### Crystals with the rock-salt structure and their bulk modulus, density of states near the Fermi level and lattice parameter a

This table covers 12 crystals with the rock-salt structure. Their bulk modulus, density of states near the Fermi level and lattice parameter a were calculated with PBEsol using VASP.

```
crystal  bulk modulus (GPa)  DOS within 0.2 eV of the Fermi level (states/eV per atom)  a (Å)
YSe                      88                                                       0.49  5.691
ScTe                     71                                                       0.73  5.809
WC                      392                                                       0.54  4.350
TiGe                    121                                                       0.32  5.132
InSe                     60                                                       0.48  5.810
VB                      249                                                       0.27  4.247
MoC                     362                                                       0.62  4.329
EuO                     114                                                       1.41  4.962
ScSe                     92                                                       0.59  5.402
ScS                     111                                                       0.51  5.153
NbS                     180                                                       0.88  4.991
ThN                     193                                                       0.46  5.127
```

EuO shows the highest density of states near the Fermi level in the table (1.41 states/eV per atom), while VB shows the lowest (0.27 states/eV per atom). Across these crystals, densities of states near the Fermi level and bulk moduli vary without evident connection. Replacing one element by the next in its group raises the density of states near the Fermi level at each step: ScS 0.51 states/eV per atom, ScSe 0.59 states/eV per atom, ScTe 0.73 states/eV per atom.